**Distance to the site's neighbours and change in volume per atom of point defects in crystals that contain selenium**

Below are the distance to the site's neighbours and change in volume per atom of 13 point defects in crystals that contain selenium. They were calculated with GPAW 26.7.0, using r2SCAN+D3(BJ).

| crystal | crystal structure | defect | mean distance to neighbours (Å) | change in volume (%) |
|---|---|---|---|---|
| Pt3TeSe5 | P3m1 | 20% P | 2.4242 | −3.344 |
| HfSe2 | CdI2 type | 25% Ga | 2.6166 | −3.141 |
| NbW2MoSe8 | Pmm2 | Cl-doped, cell of 24 atoms | 2.4882 | −2.077 |
| Al2TeSe | P6_3mc | P-doped, cell of 32 atoms | 2.3579 | −1.767 |
| GeSnSe3S | P3m1 | P-doped, cell of 24 atoms | 2.4332 | −0.945 |
| PtSnSe2S2 | P3m1 | Nb-doped, cell of 24 atoms | 2.5492 | −0.763 |
| GaInTeSe | R3m | Bi-doped, cell of 28 atoms | 2.6822 | −0.491 |
| In4Se3S | P3m1 | 16.7% Br | 2.9202 | −0.009 |
| GaTlTeSe | R3m | Bi-doped, cell of 28 atoms | 2.6925 | 0.004 |
| W2TeSe2S | P3m1 | Br-doped, cell of 24 atoms | 2.6705 | 0.784 |
| SiSe2 | P2_1/c | 6.25% Cl | 2.6302 | 1.897 |
| NbSe2 | CdI2 type | 11.1% Bi | 2.7766 | 4.144 |
| HfPtTeSe3 | Pm | 16.7% I | 2.8615 | 5.240 |

- A larger change in volume per atom generally went together with a larger distance to the site's neighbours.
- P-doped GeSnSe3S was an exception when compared with HfSe2 with 25% Ga. Its change in volume per atom was larger, −0.945 % against −3.141 %, and yet its distance to the site's neighbours was smaller, 2.4332 Å against 2.6166 Å.
- At 5.240 %, HfPtTeSe3 with 16.7% I showed the largest change in volume per atom of the table. Pt3TeSe5 with 20% P showed the smallest change in volume per atom, at −3.344 %.